# Table: work function and density of states near the Fermi level for films with (100) faces that contain antimony

Here we collect 7 films with (100) faces that contain antimony and their work function and density of states near the Fermi level. Every value was calculated with PBE, using CP2K 2026.2. The structures used here come from an earlier relaxation with PBEsol.

```
crystal,crystal structure,film,work function (eV),DOS within 0.2 eV of the Fermi level (states/eV per atom)
CaSb2(100),Cmcm,11.4 Å,3.726,0.46
Mn2Sb(100),P4/nmm,3.9 Å,3.943,0.90
TiGeSb(100),P4/nmm,9.2 Å,4.304,0.71
InNi2Sb(100),Pmn2_1,5.7 Å,4.456,0.61
VSbTe4(100),Pmn2_1,7.2 Å,4.629,0.58
CoSbS(100),Pmn2_1,9.0 Å,4.670,0.68
GaPt2Sb(100),Pmn2_1,5.7 Å,4.802,0.57
```

In this table the density of states near the Fermi level and the work function do not seem to be related in any clear way. The density of states near the Fermi level ranges from 0.46 states/eV per atom for CaSb2(100) up to 0.90 states/eV per atom for Mn2Sb(100).